### Selected crystals that contain indium: calculated minimum optical phonon frequency and elastic constant C13

The 12 crystals that contain indium below are listed with their minimum optical phonon frequency and elastic constant C13, computed by PBEsol in the unnamed plane-wave code.

| crystal | min. optical phonon at Γ (cm⁻¹) | C13 (GPa) |
|---|---|---|
| ZnInAsSe (R3m) | 44.65 | 34 |
| In2Ni2SnSb (P-4m2) | 72.22 | 63 |
| La6InAg (P-6m2) | -45.32 | 27 |
| In2CoNi (P4/mmm) | 113.96 | 124 |
| InNi6Sn (P-6m2) | 95.97 | 124 |
| LiInTe2 (R-3m) | 45.86 | 21 |
| YInO3 (R32) | 134.20 | 111 |
| InMo3 (P4/mmm) | 121.52 | 150 |
| Ba2TaInO6 (P4/mmm) | -117.47 | 82 |
| ScInN2 (P4/mmm) | 150.40 | 128 |
| InCuAg2 (I-4m2) | 97.76 | 108 |
| NaIn2 (P6/mmm) | 41.30 | 23 |

Crystals with a higher minimum optical phonon frequency tend to have a higher elastic constant C13. A deviation: LiInTe2 has minimum optical phonon frequency 45.86 cm⁻¹ and elastic constant C13 21 GPa, while Ba2TaInO6 has minimum optical phonon frequency -117.47 cm⁻¹ and elastic constant C13 82 GPa. Although the minimum optical phonon frequency of LiInTe2 is higher, its elastic constant C13 is lower. In the table of phonon frequencies, negative values denote imaginary frequencies. An imaginary frequency indicates that the structure is not stable in this form.